Calculated mean nearest-neighbour distance and density of crystals that contain aluminium

For 11 crystals that contain aluminium, we calculated the mean nearest-neighbour distance and density with PET-OMAD-S, using UPET, and gathered the results in the table. The mean atomic mass is not a calculated result. It follows directly from each crystal's formula.

| crystal | mean nearest-neighbour distance (Å) | density (g/cm³) | mean atomic mass (u) |
|---|---|---|---|
| CaYAl8 (Cmmm) | 2.694 | 2.85 | 34.48 |
| Al7Ga2As6P3 (Cm) | 2.407 | 3.65 | 48.38 |
| AlGaTeS2 (Cc) | 2.339 | 3.83 | 57.69 |
| Al4Ag (I4/mmm) | 2.823 | 4.44 | 43.16 |
| Al2Cu (C2/m) | 2.578 | 4.60 | 39.17 |
| TiNbAl4Cu2 (P-4m2) | 2.685 | 5.28 | 46.97 |
| AlInB2Sb4 (Cm) | 2.397 | 5.59 | 81.31 |
| AlGaIn2O6 (Cm) | 1.927 | 6.15 | 42.23 |
| Al3Ni2Ru (P-3m1) | 2.500 | 6.77 | 49.90 |
| Al2NiPt (P4/mmm) | 2.592 | 9.73 | 76.93 |
| TaAl (R-3m) | 2.856 | 10.28 | 103.97 |

No crystal in the table exceeds the mean nearest-neighbour distance of TaAl, at 2.856 Å, and none falls below that of AlGaIn2O6, at 1.927 Å. There is no clear trend linking density and mean nearest-neighbour distance among these crystals.